# A worked example: distance to the site's neighbours, change in volume per atom and gap between filled and empty levels in phosphorus-doped crystals that contain nitrogen

Each row of the table is one of 15 phosphorus-doped crystals that contain nitrogen, and the columns give the distance to the site's neighbours, change in volume per atom and gap between filled and empty levels. These values were obtained by calculation with PBE in VASP.

```
crystal,crystal structure,defect,mean distance to neighbours (Å),change in volume (%),gap between filled and empty levels (eV)
Na2LiC3N3O3,Cm,"P-doped, cell of 36 atoms",1.6045,5.260,3.72
BN,wurtzite,"P-doped, cell of 36 atoms",1.7927,5.083,4.23
GaAlN2,R3m,"P-doped, cell of 28 atoms",2.2228,4.778,2.08
AlN,wurtzite,"P-doped, cell of 36 atoms",2.2115,4.140,3.05
Al2GaN3,Cm,"P-doped, cell of 36 atoms",2.2227,4.127,2.27
AlGa2N3,P3m1,"P-doped, cell of 36 atoms",2.2510,4.017,1.85
GaN,zinc blende,"P-doped, cell of 32 atoms",2.2358,4.003,1.15
NiN2O6,Pa-3,"P-doped, cell of 36 atoms",1.4862,3.590,1.45
Ga2InN3,P3m1,"P-doped, cell of 36 atoms",2.2840,3.426,0.32
YN,rock salt,"P-doped, cell of 32 atoms",2.6153,3.369,0.05
GaInN2,P3m1,"P-doped, cell of 36 atoms",2.3518,3.357,0.00
In4AsN3,P-43m,"P-doped, cell of 32 atoms",2.5677,3.009,0.00
InN,wurtzite,"P-doped, cell of 36 atoms",2.4609,2.902,0.00
TaNO,P2_1/c,"P-doped, cell of 24 atoms",2.4475,2.842,0.29
Ga2AsN,P3m1,"P-doped, cell of 32 atoms",2.3123,-1.008,0.00
```

A crystal with a larger gap between filled and empty levels will, more often than not, also have a larger change in volume per atom. P-doped TaNO and P-doped GaInN2 run against this tendency. P-doped TaNO has the larger gap between filled and empty levels of the two (0.29 eV and 0.00 eV), while its change in volume per atom is smaller (2.842 % and 3.357 %). If we take only the crystals that contain indium, there are 4 of them, and their mean gap between filled and empty levels is 0.08 eV. The remaining ones come to 1.83 eV.